Calculated outward shift of the neighbours, maximum gap near the Fermi level and maximum shift of a host atom of point defects in crystals that contain germanium

Calculations with r2SCAN+rVV10 in VASP 6.6.1 give the outward shift of the neighbours, maximum gap near the Fermi level and maximum shift of a host atom for the 10 point defects in crystals that contain germanium in the table below.

| crystal | crystal structure | defect | mean outward shift of neighbours (Å) | max. gap near the Fermi level (eV) | max. shift of a host atom (Å) |
|---|---|---|---|---|---|
| GeSnTeS | R3m | Ge-on-Sn antisite, cell of 28 atoms | -0.16 | 0.526 | 0.17 |
| GeBi3SbTe7 | P3m1 | Te vacancy (site 3 of 7), cell of 35 atoms | -0.16 | 0.233 | 0.33 |
| Ge2TeSe | R3m | Ge-on-Se antisite, cell of 28 atoms | -0.11 | 0.401 | 0.12 |
| GeSe | Pnma | Ge vacancy, cell of 31 atoms | -0.07 | 1.136 | 0.21 |
| GeSb2Te4 | R3m | Sb vacancy (site 2 of 2), cell of 27 atoms | -0.05 | 0.384 | 0.43 |
| GeBi2Te4 | R3m | Ge vacancy, cell of 27 atoms | -0.01 | 0.442 | 0.28 |
| Ge2Sb2Te5 | P-3m1 | Ge vacancy, cell of 35 atoms | -0.01 | 0.485 | 0.30 |
| GeBi2Se4 | R3m | Bi vacancy (site 2 of 2), cell of 27 atoms | 0.06 | 0.348 | 0.49 |
| GeSnO2 | P4/nmm | Sn-on-Ge antisite, cell of 32 atoms | 0.07 | 0.620 | 0.07 |
| GeO | P4/nmm | Ge vacancy, cell of 31 atoms | 0.17 | 1.298 | 0.17 |

Crystals with a larger maximum shift of a host atom mostly have a smaller maximum gap near the Fermi level. One exception: the Ge vacancy in GeSe has a larger maximum shift of a host atom than the Ge-on-Se antisite in Ge2TeSe (0.21 Å against 0.12 Å), while its maximum gap near the Fermi level is larger (1.136 eV against 0.401 eV). The Ge vacancy in GeO and the Sn-on-Ge antisite in GeSnO2 also go against the tendency. Although the Ge vacancy in GeO has the larger maximum shift of a host atom (0.17 Å compared with 0.07 Å), its maximum gap near the Fermi level (1.298 eV) is larger than that of the Sn-on-Ge antisite in GeSnO2 (0.620 eV).